Here are 9 crystals of space group Pmmm that contain nitrogen with their lattice parameter a and formation energy, calculated with PBEsol using VASP. As for the mean atomic mass, that is taken from the formula rather than calculated.

```
crystal    mean atomic mass (u)   a (Å)  formation energy (eV/atom)
YGa3N4                    44.26  3.0954                     −0.4889
TiCrCN                    31.47  2.9379                     −0.8088
Nb7MoN8                   53.65  3.0928                     −1.0913
TaNb3N4                   64.46  3.0960                     −1.1824
Mn2NClF2                  32.89  2.9537                     −1.2313
TiNb7N8                   50.64  3.0801                     −1.3099
Zr5CrN6                   49.35  3.1755                     −1.6988
Ti4CN3                    30.69  2.9904                     −1.7169
Hf2TiNbN4                 69.22  3.1043                     −1.7746
```

Broadly speaking, a crystal with a larger lattice parameter a also has a higher mean atomic mass, but the pattern is not strict. YGa3N4 and TiNb7N8 go the other way. The lattice parameter a is 3.0954 Å for YGa3N4 and 3.0801 Å for TiNb7N8, so larger for YGa3N4, but the mean atomic mass of YGa3N4 is lower, 44.26 u against 50.64 u.